**Calculated mean nearest-neighbour distance, work function and density of states near the Fermi level for films that contain nickel**

I calculated the mean nearest-neighbour distance, work function and density of states near the Fermi level of 19 films that contain nickel with PBE. The program used was VASP. The results are collected in the table.

```
crystal            crystal structure                     film  mean nearest-neighbour distance (Å)  work function (eV)  DOS within 0.2 eV of the Fermi level (states/eV per atom)
NiPtSi(110)                    I-4m2                    5.9 Å                               2.3607                4.85                                                       0.31
NiCu6(100)                      C2/m                    8.4 Å                               2.4939                4.54                                                       0.44
LiInCdNi(110)                  F-43m                    6.8 Å                               2.7219                3.99                                                       0.50
NiPdSiGe(100)                 Pmn2_1                    3.5 Å                               2.2744                4.64                                                       0.51
AlNiCu(010)                     Imm2                    9.8 Å                               2.4784                4.38                                                       0.52
AlNi3CuSn(001)                     –  13 Å, Al at the surface                               2.4852                4.34                                                       0.54
In3NiAg(11-20)                  P3m1                    4.6 Å                               2.7163                4.12                                                       0.59
Ti2Al3Ni5(110)                     –  10 Å, Ti at the surface                               2.4776                4.09                                                       0.61
NiSb(10-10)                NiAs type                   13.8 Å                               2.5679                4.53                                                       0.64
GaNi2Bi(100)                  Pmn2_1                    8.1 Å                               2.4935                4.34                                                       0.68
VCo2NiSi2(100)                Pmn2_1                    7.3 Å                               2.2546                4.68                                                       0.73
KNiS2(001)                      C2/c                   10.2 Å                               2.3779                4.83                                                       0.80
YAlNi(10-10)                   P-62m                    6.0 Å                               2.6086                2.92                                                       0.87
ZrNi(001)                       Cmcm                   10.2 Å                               2.5923                3.88                                                       0.90
Ni2Ru2SiGe(11-20)               P3m1                    8.2 Å                               2.4348                4.78                                                       0.90
Hf2AlNi2(100)                 P4/mbm                    3.5 Å                               2.5060                3.70                                                       1.00
Ni2Cu3(001)                     Immm                   12.7 Å                               2.4640                4.51                                                       1.04
Ni3Mo(100)                      Pmmn                    6.4 Å                               2.4887                4.94                                                       1.06
NiRu(11-20)                     R-3m                    3.9 Å                               2.4290                4.52                                                       2.11
```

I could not find a clear trend between the density of states near the Fermi level and the work function in this table. Of all crystals in the table, NiRu(11-20) has the highest density of states near the Fermi level, at 2.11 states/eV per atom. NiPtSi(110) has the lowest density of states near the Fermi level, at 0.31 states/eV per atom.